Notes on crystals of space group C2/m that contain oxygen: density, mean nearest-neighbour distance, Young's modulus and bulk modulus

This table lists the density, mean nearest-neighbour distance, Young's modulus and bulk modulus of 20 crystals of space group C2/m that contain oxygen. All values were calculated with MACE-MPA-0 in MACE.

```
crystal     density (g/cm³)  mean nearest-neighbour distance (Å)  Young's modulus (GPa)  bulk modulus (GPa)
AlB5O                  2.68                                 1.64                    217              186.29
Cd2SeSO8               4.39                                 1.70                     59               50.80
YAl2Cu3O6              5.00                                 1.91                    157              139.69
Zn2BeHg2O5             7.74                                 1.93                     70               64.99
GaIn2Cu3O6             6.06                                 1.93                    111              122.18
Mg2SiSn2O8             4.80                                 1.93                    118              105.19
Lu2AlGaO6              8.05                                 1.99                    216              177.03
Li2ZnGeO4              4.80                                 1.99                    121              108.74
MnCr2AuO4              6.97                                 2.03                    107              124.74
Ca2TaBiO6              6.54                                 2.11                    137              133.41
KZr2BiO6               4.62                                 2.12                     83               87.17
Sr4TiSnO8              5.23                                 2.14                    154              116.14
Mg3ZnCd2O6             5.73                                 2.14                    167              138.31
HfRuPb2O6              9.73                                 2.14                    153              159.24
MgZn2Cd2O5             6.63                                 2.15                    144              142.34
Hf4SnO10              10.04                                 2.19                    282              247.22
Ba2ZrRuO6              6.37                                 2.20                    154              129.33
Mg2ZnCd3O6             6.49                                 2.22                    151              136.78
Lu4TiSe4O4             7.87                                 2.31                    113               80.44
Mg6Si2SO               2.22                                 2.33                     34               61.13
```

Crystals with a higher bulk modulus tend to have a higher Young's modulus as well. Ca2TaBiO6 and Sr4TiSnO8 break the pattern. Ca2TaBiO6 has the higher bulk modulus, at 133.41 GPa against 116.14 GPa. Its Young's modulus, 137 GPa, is lower than the 154 GPa of Sr4TiSnO8. The 3 crystals that contain aluminium have a mean Young's modulus of 197 GPa. For the others the mean is 127 GPa.